Films that contain aluminium: electron affinity, minimum direct gap and ionisation energy

This table covers 7 films that contain aluminium. Its columns hold the electron affinity, minimum direct gap and ionisation energy, which we obtain from HSE06@PBE calculations in GPAW. PBE supplies the relaxed structures on which these calculations rest.

```
crystal           crystal structure    film  electron affinity (eV)  minimum direct gap (eV)  ionisation energy (eV)
AlN(110)                zinc blende  10.9 Å                   2.728                     4.04                     6.5
YAlGaN3(100)                   P2_1  10.2 Å                   1.648                     2.94                     4.6
GaAlAs2(11-20)                  R3m   4.1 Å                   3.410                     2.54                     5.8
Al2CS(11-20)                   P3m1   6.9 Å                   3.025                     2.52                     5.4
Al3AsP2(100)                  I-4m2   7.9 Å                   4.005                     2.44                     6.0
AlGa2As2P(11-20)               P3m1   6.0 Å                   4.648                     1.27                     5.7
Al2Ga3As5(100)                 Imm2   6.1 Å                   4.629                     1.19                     5.5
```

The minimum direct gap ranges from 1.19 eV for Al2Ga3As5(100) to 4.04 eV for AlN(110). On the whole, the crystals with the larger minimum direct gap have the smaller electron affinity. The tendency fails for AlN(110) against YAlGaN3(100): the minimum direct gap of AlN(110) is larger (4.04 eV versus 2.94 eV), and still its electron affinity is larger (2.728 eV versus 1.648 eV). Splitting the table, we find a mean minimum direct gap of 1.86 eV among the 4 crystals that contain arsenic and 3.17 eV among the remaining ones.